**Calculated formation energy and maximum zone-centre phonon frequency without LO shift of crystals that contain aluminium**

Using PBEsol calculations run in the unnamed plane-wave code, the formation energy and maximum zone-centre phonon frequency without LO shift were determined for 14 crystals that contain aluminium. The results are shown below.

| crystal | formation energy (eV/atom) | max. phonon at Γ, no LO shift (cm⁻¹) |
|---|---|---|
| AlGa5SbN5 (P3m1) | −0.55 | 760 |
| Sc4Al3N7 (C2/m) | −1.68 | 744 |
| AlGaO3 (R-3) | −2.51 | 703 |
| TiAlO3 (R3c) | −2.91 | 654 |
| ScAlIn2N4 (Cm) | −0.74 | 645 |
| BeAl2SiAs4 (I-42m) | −0.30 | 505 |
| AlAs (NiAs type) | −0.27 | 383 |
| Al4GaBiAs4 (R3m) | −0.29 | 359 |
| Al4Pd (Ccce) | −0.24 | 354 |
| AlWSe4 (Cmmm) | −0.30 | 352 |
| AlCu2Ru (F-43m) | −0.14 | 315 |
| AlRh7 (Fm-3m) | −0.27 | 286 |
| Zr3Al (Pm-3n) | −0.26 | 252 |
| AlNiAgPt (F-43m) | −0.33 | 246 |

The two ends of the range in maximum zone-centre phonon frequency without LO shift are marked by AlGa5SbN5, with 760 cm⁻¹, and by AlNiAgPt, with 246 cm⁻¹. The formation energy and the maximum zone-centre phonon frequency without LO shift broadly move in opposite directions. Where the formation energy is higher, the maximum zone-centre phonon frequency without LO shift is usually lower. Comparing Al4Pd with AlNiAgPt shows a departure from the tendency: Al4Pd has the higher formation energy (−0.24 eV/atom versus −0.33 eV/atom) but the higher maximum zone-centre phonon frequency without LO shift (354 cm⁻¹ versus 246 cm⁻¹). Averaged over the 3 crystals that contain nitrogen, the maximum zone-centre phonon frequency without LO shift is 716 cm⁻¹, compared with 401 cm⁻¹ for the others.